# Computed effective electron mass, effective hole mass and band gap across crystals that contain tungsten

We report here the effective electron mass, effective hole mass and band gap of 7 crystals that contain tungsten. Each value comes from a PBEsol calculation run in CP2K 2026.2. The geometries were taken from an earlier relaxation with rev-vdW-DF2.

| crystal | structure | electron mass (mₑ) | hole mass (mₑ) | band gap (eV) |
|---|---|---|---|---|
| WMoO6 | Pmc2_1 | 0.8 | 1.7 | 1.25 |
| WMo3O12 | Pm | 0.9 | 1.7 | 1.23 |
| WMo3Te5S3 | Pm | 0.7 | 1.9 | 0.75 |
| W2Te3Se | C2/m | 0.4 | 1.3 | 0.71 |
| NbReW2S8 | Pmm2 | 0.7 | 0.7 | 0.65 |
| VReW2S8 | Imm2 | 0.7 | 0.8 | 0.55 |
| WMoO4 | P-6m2 | 0.6 | 0.5 | 0.45 |

- There is a general tendency for the effective hole mass to be larger in crystals whose band gap is larger.
- Against this trend, WMoO6 has a larger band gap than WMo3Te5S3 (1.25 eV versus 0.75 eV), and still the effective hole mass of WMoO6 is smaller: 1.7 mₑ against 1.9 mₑ.
- If the table is split into the 4 crystals that contain molybdenum and the remainder, the mean effective hole mass is 1.4 mₑ in the first group and 0.9 mₑ in the second.
- The largest effective hole mass in the table belongs to WMo3Te5S3, at 1.9 mₑ, and the smallest to WMoO4, at 0.5 mₑ.